For 8 point defects in crystals that contain oxygen, the distance to the site's neighbours, maximum gap near the Fermi level and change in volume per atom were calculated with rev-vdW-DF2 using Quantum ESPRESSO 7.5, and the results are given below.

| crystal | crystal structure | defect | mean distance to neighbours (Å) | max. gap near the Fermi level (eV) | change in volume (%) |
|---|---|---|---|---|---|
| WSeO | P-6m2 | 12.5% Nb | 2.1621 | 0.21 | -0.3 |
| MoO3 | P2_1/m | W-doped, cell of 32 atoms | 1.8520 | 1.73 | 0.0 |
| CdH2O2 | P-3m1 | In-doped, +1% biaxial strain in the (0001) plane, cell of 30 atoms | 2.2296 | 1.13 | 1.4 |
| GeSnO2 | P4/nmm | N-doped, cell of 32 atoms | 2.1610 | 0.71 | -1.0 |
| AgNO2 | Imm2 | Hg-doped, cell of 32 atoms | 2.5048 | 0.78 | 1.6 |
| BiIO | P4/nmm | Pb-doped, cell of 24 atoms | 2.5160 | 1.65 | 2.1 |
| SnPb3O4 | P4mm | Sb-doped, cell of 32 atoms | 2.1289 | 0.94 | -2.5 |
| MgPb3O4 | P4mm | Sb-doped, cell of 32 atoms | 2.0976 | 1.70 | -3.1 |

As a tendency, the change in volume per atom increases with the distance to the site's neighbours, so crystals with a larger distance to the site's neighbours mostly show a larger change in volume per atom. An exception is N-doped GeSnO2, whose distance to the site's neighbours of 2.1610 Å is larger than that of W-doped MoO3 (1.8520 Å), while its change in volume per atom, -1.0 %, is smaller than that of W-doped MoO3, 0.0 %. The change in volume per atom ranges from -3.1 % for Sb-doped MgPb3O4 to 2.1 % for Pb-doped BiIO.